# Maximum atomic spin moment and maximum gap near the Fermi level of copper-doped crystals that contain oxygen

Let's start with the table. It has 9 copper-doped crystals that contain oxygen, and the maximum atomic spin moment and maximum gap near the Fermi level for each come from calculations with PBE in Quantum ESPRESSO.

| crystal | crystal structure | defect | max. spin moment of an atom (μB) | max. gap near the Fermi level (eV) |
|---|---|---|---|---|
| Ti2MnNiO6 | R3 | Cu-doped, cell of 40 atoms | 3.79 | 0.3 |
| Zn2Al3GaO8 | R-3m | Cu-doped, cell of 28 atoms | 0.61 | 2.3 |
| Mg3ZnO4 | C2/m | Cu-doped, cell of 32 atoms | 0.61 | 1.9 |
| V2Mn2O7 | C2/m | Cu-doped, cell of 33 atoms | 3.73 | 0.3 |
| ZrHfO4 | P2_1 | Cu-doped, cell of 24 atoms | 0.37 | 3.4 |
| Mg3Zn2O5 | R-3m | Cu-doped, cell of 40 atoms | 0.59 | 1.0 |
| HfO2 | P2_1/c | Cu-doped, cell of 24 atoms | 0.37 | 3.7 |
| MgSiO3 | C2/m | Cu-doped, cell of 30 atoms | 0.65 | 2.5 |
| MgZn2O3 | P3m1 | Cu-doped, cell of 36 atoms | 0.59 | 0.6 |

If you sort by maximum atomic spin moment, the maximum gap near the Fermi level mostly goes down, so a larger maximum atomic spin moment tends to come with a smaller maximum gap near the Fermi level. Against the trend, Cu-doped MgSiO3 has a larger maximum atomic spin moment than Cu-doped MgZn2O3, 0.65 μB against 0.59 μB, and a maximum gap near the Fermi level that is larger, 2.5 eV against 0.6 eV. There is another exception in Cu-doped Zn2Al3GaO8 and Cu-doped Mg3Zn2O5. Of the two, Cu-doped Zn2Al3GaO8 has the larger maximum atomic spin moment, 0.61 μB against 0.59 μB, yet its maximum gap near the Fermi level is larger than that of Cu-doped Mg3Zn2O5: 2.3 eV compared with 1.0 eV.